The table below lists the mean nearest-neighbour distance and formation energy of 15 crystals of space group R-3c, all calculated with MACE-MPA-0 in MACE 0.3.16.

\begin{tabular}{lrr}
\hline
crystal & mean nearest-neighbour distance (Å) & formation energy (eV/atom) \\
\hline
LaTiO3 & 2.106 & -3.375 \\
LuGaO3 & 2.016 & -2.805 \\
LiNbO3 & 2.007 & -2.607 \\
TaCuO3 & 2.021 & -2.144 \\
Ga2O3 & 1.949 & -1.989 \\
LuScS3 & 2.479 & -1.711 \\
LuScSe3 & 2.616 & -1.497 \\
Hf3N2 & 2.242 & -1.496 \\
Hf3O & 2.243 & -1.441 \\
Na3AgO2 & 2.197 & -1.045 \\
LiNbS3 & 2.437 & -0.832 \\
LiNbSe3 & 2.573 & -0.677 \\
GdAl7Au3 & 2.656 & -0.519 \\
Al5Ir & 2.728 & -0.312 \\
Al5Mo & 2.703 & -0.249 \\
\hline
\end{tabular}

Crystals with a larger mean nearest-neighbour distance tend to have a higher formation energy as well, though this is a tendency and not a strict rule. For LaTiO3 and Ga2O3 the rule breaks down. The mean nearest-neighbour distance is 2.106 Å for LaTiO3 and 1.949 Å for Ga2O3, while the formation energy is −3.375 eV/atom for LaTiO3 and −1.989 eV/atom for Ga2O3, so the formation energy of LaTiO3 is lower. The formation energy ranges from −3.375 eV/atom for LaTiO3 up to −0.249 eV/atom for Al5Mo. Look at LiNbO3 −2.607 eV/atom, LiNbS3 −0.832 eV/atom, LiNbSe3 −0.677 eV/atom. One element is swapped for the next one down its group each time, and the formation energy increases at every step. For the 3 entries that contain aluminium, the mean formation energy comes to −0.360 eV/atom. For all other entries it is −1.802 eV/atom.